revPBE calculations in GPAW give the effective hole mass and band gap shown below for 7 crystals that contain carbon. Relaxation of the structures was done earlier with PBEsol. Unlike the other columns, the mean atomic mass follows from the formula alone.

```
crystal  structure  hole mass (mₑ)  band gap (eV)  mean atomic mass (u)
BaCSIN      P2_1/m             1.0          3.410                  64.5
GeSiC2        P3m1             0.6          2.392                  31.2
SiSnC2        P3m1             0.5          1.674                  42.7
Ge2SnC3         Cm             0.3          1.406                  50.0
SiPbC2        P3m1             0.3          0.781                  64.8
Ge2SnC3         Cc             0.3          1.449                  50.0
ZrSiC2      P6_3mc             0.2          0.488                  35.8
```

Values of effective hole mass run from 0.2 mₑ (ZrSiC2) up to 1.0 mₑ (BaCSIN). Broadly, a crystal with a larger effective hole mass also has a larger band gap. revPBE usually gives band gaps smaller than measured.